### Calculated shear modulus, volume per atom and bulk modulus of crystals of space group C2/m

The table below lists the shear modulus, volume per atom and bulk modulus of 10 crystals of space group C2/m, all of which were calculated with SevenNet-0 in SevenNet 0.13.0.

| crystal | shear modulus (GPa) | volume per atom (Å³) | bulk modulus (GPa) |
|---|---|---|---|
| Lu4PClO4 | 36.1 | 16.55 | 68.4 |
| In2Ag3BiO6 | 19.9 | 16.43 | 93.4 |
| Sc2Sn2O7 | 36.7 | 14.93 | 110.5 |
| NaSc2AuO4 | 29.8 | 14.35 | 116.3 |
| Zr4CN3 | 111.9 | 12.52 | 238.3 |
| TaNbRuO6 | 61.4 | 11.78 | 220.4 |
| Cr3Fe4 | 42.5 | 11.30 | 130.5 |
| Hf2VWC4 | 97.9 | 11.08 | 284.3 |
| Mg5CuO6 | 87.6 | 9.70 | 153.7 |
| Li3Al2GaO6 | 73.4 | 8.59 | 126.4 |

The shear modulus and the bulk modulus broadly rise together: crystals whose shear modulus is higher usually also have a higher bulk modulus. One pair that departs from this trend is Lu4PClO4 and In2Ag3BiO6. Although the shear modulus of Lu4PClO4 is higher (36.1 GPa compared with 19.9 GPa), its bulk modulus of 68.4 GPa is lower than the 93.4 GPa found for In2Ag3BiO6.